Calculated mean nearest-neighbour distance, formation energy and density of states near the Fermi level of crystals of space group P4mm

The table below lists the mean nearest-neighbour distance, formation energy and density of states near the Fermi level of 13 crystals of space group P4mm, calculated with PBEsol in the unnamed plane-wave code.

```
crystal     mean nearest-neighbour distance (Å)  formation energy (eV/atom)  DOS within 0.2 eV of the Fermi level (states/eV per atom)
Ca2Al3As3                                2.8353                       -0.45                                                        0.2
CuPtIrRu                                 2.6258                       -0.03                                                        0.7
TiAlCuRh                                 2.5737                       -0.57                                                        0.8
Al3Ni2Ag3                                2.5709                       -0.11                                                        0.4
Al3Ni2Au3                                2.5604                       -0.33                                                        0.4
Zn2Ni2BiAs                               2.5579                       -0.05                                                        0.4
Nb2V2SiGe                                2.5500                       -0.59                                                        0.5
Al3NiPtRh                                2.5409                       -0.89                                                        0.4
Al3NiCuIr                                2.5262                       -0.61                                                        0.2
FeCo3Ni3Ge                               2.4492                       -0.12                                                        0.9
Nb2Cr2CN                                 2.0401                       -0.64                                                        0.4
YbWSnO6                                  1.9921                       -2.26                                                        0.7
YbTiWO6                                  1.9446                       -2.79                                                        0.8
```

The highest formation energy belongs to CuPtIrRu, at -0.03 eV/atom. The lowest belongs to YbTiWO6, at -2.79 eV/atom. In most cases, the crystal with the higher formation energy also has the larger mean nearest-neighbour distance. An example that does not fit is Zn2Ni2BiAs, whose formation energy (-0.05 eV/atom) is higher than that of Ca2Al3As3 (-0.45 eV/atom), although its mean nearest-neighbour distance (2.5579 Å) is smaller than that of Ca2Al3As3 (2.8353 Å). FeCo3Ni3Ge and TiAlCuRh are another exception. FeCo3Ni3Ge has the higher formation energy (-0.12 eV/atom against -0.57 eV/atom), yet its mean nearest-neighbour distance is smaller than that of TiAlCuRh (2.4492 Å against 2.5737 Å).